The minimum optical phonon frequency, mean nearest-neighbour distance, density and maximum zone-centre phonon frequency without LO shift of crystals that contain platinum

For 9 crystals that contain platinum, the following table gives the minimum optical phonon frequency, mean nearest-neighbour distance, density and maximum zone-centre phonon frequency without LO shift as calculated with SevenNet-0 in SevenNet.

```
crystal             min. optical phonon at Γ (cm⁻¹)  mean nearest-neighbour distance (Å)  density (g/cm³)  max. phonon at Γ, no LO shift (cm⁻¹)
Pt8Si7Ge (Pm)                                -27.84                               2.4327           12.105                                352.66
Mn3Ni2Pt3 (P4mm)                              49.41                               2.5357           13.321                                331.70
YNbPt2 (Amm2)                                 55.33                               2.7656           12.085                                161.32
Al2NiPt (I4/mmm)                              55.34                               2.5929            9.517                                311.68
Co3Ni3Pt2 (Pm)                                64.88                               2.4995           12.465                                279.69
AlPt3 (Cu3Au type)                            67.02                               2.7750           16.820                                150.05
Cu3Pt2 (P-3m1)                                74.58                               2.4884           12.428                                229.14
Mg2GaPt (F-43m)                               78.91                               2.7731            7.926                                263.78
FeCoPt (Imm2)                                115.35                               2.5603           13.308                                197.70
```

AlPt3 has the highest density in the table, 16.820 g/cm³, and Mg2GaPt has the lowest, 7.926 g/cm³. The table shows no clear relation between the density and the maximum zone-centre phonon frequency without LO shift. With 13.321 g/cm³ and 13.308 g/cm³, the density of Mn3Ni2Pt3 and FeCoPt is almost equal, while the maximum zone-centre phonon frequency without LO shift is 331.70 cm⁻¹ for Mn3Ni2Pt3 and 197.70 cm⁻¹ for FeCoPt.

In the table, a negative frequency denotes an imaginary frequency, and an imaginary frequency shows that the structure is not stable in this form.